Crystals of space group Pm that contain germanium: formation energy and density of states near the Fermi level

For 6 crystals of space group Pm that contain germanium I calculated formation energy and density of states near the Fermi level with r2SCAN. The runs were done in GPAW, and the results are in the table. Mean atomic mass comes from the formula alone, not from the calculations.

```
crystal      formation energy (eV/atom)  mean atomic mass (u)  DOS within 0.2 eV of the Fermi level (states/eV per atom)
Si2Ge3Sn2C                        0.241                  65.4                                                       0.02
HfTi3Si2Ge2                      −0.727                  65.4                                                       0.28
Ni3IrSi3Ge                       −0.471                  65.6                                                       0.25
Pd4SiGe3                         −0.443                  84.0                                                       0.24
Pd3PtGe4                         −0.451                 100.6                                                       0.25
PdPt3Si2Ge2                      −0.552                 111.6                                                       0.24
```

There is an inverse tendency between formation energy and density of states near the Fermi level. Where the formation energy is higher, the density of states near the Fermi level is mostly lower. Compare Pd3PtGe4 with PdPt3Si2Ge2: formation energy −0.451 eV/atom against −0.552 eV/atom, so Pd3PtGe4 has the higher formation energy. Its density of states near the Fermi level, 0.25 states/eV per atom, is still higher than the 0.24 states/eV per atom of PdPt3Si2Ge2.